### Results for aluminium-doped crystals that contain oxygen: distance to the site's neighbours and change in volume per atom

For 10 aluminium-doped crystals that contain oxygen we calculated distance to the site's neighbours and change in volume per atom with r2SCAN, using VASP, and collected the results in the table.

```
crystal    crystal structure                      defect  mean distance to neighbours (Å)  change in volume (%)
SrSnO3                   R-3  Al-doped, cell of 30 atoms                            1.965                −2.360
SiO2                    C2/c  Al-doped, cell of 24 atoms                            1.731                 3.290
ZnSnO3                   R3c  Al-doped, cell of 40 atoms                            1.958                −2.179
GeNi2O4               spinel  Al-doped, cell of 28 atoms                            1.801                −1.210
Cr2CdO4               spinel  Al-doped, cell of 28 atoms                            1.837                −2.657
Hf3SnO8                 Immm  Al-doped, cell of 24 atoms                            1.965                −2.786
IrO2                P4_2/mnm  Al-doped, cell of 24 atoms                            1.915                −2.070
LiTaO3                   R3c  Al-doped, cell of 40 atoms                            1.907                −1.239
SiGeSn2O8               Cmmm  Al-doped, cell of 24 atoms                            1.926                −3.326
HfSn3O8                 Cmmm  Al-doped, cell of 24 atoms                            1.946                −2.781
```

The change in volume per atom and the distance to the site's neighbours tend to move in opposite directions: a larger change in volume per atom usually comes with a smaller distance to the site's neighbours. An exception appears with Al-doped SrSnO3 (change in volume per atom −2.360 %, distance to the site's neighbours 1.965 Å) and Al-doped SiGeSn2O8 (change in volume per atom −3.326 %, distance to the site's neighbours 1.926 Å): the crystal with the larger change in volume per atom, Al-doped SrSnO3, has the larger distance to the site's neighbours. We find a further exception in Al-doped ZnSnO3 and Al-doped Cr2CdO4. Here Al-doped ZnSnO3 has the larger change in volume per atom, −2.179 % versus −2.657 %, while its distance to the site's neighbours of 1.958 Å is larger than the value of 1.837 Å for Al-doped Cr2CdO4. A mean change in volume per atom of −2.686 % holds for the 5 crystals that contain tin, compared with −0.777 % for the others.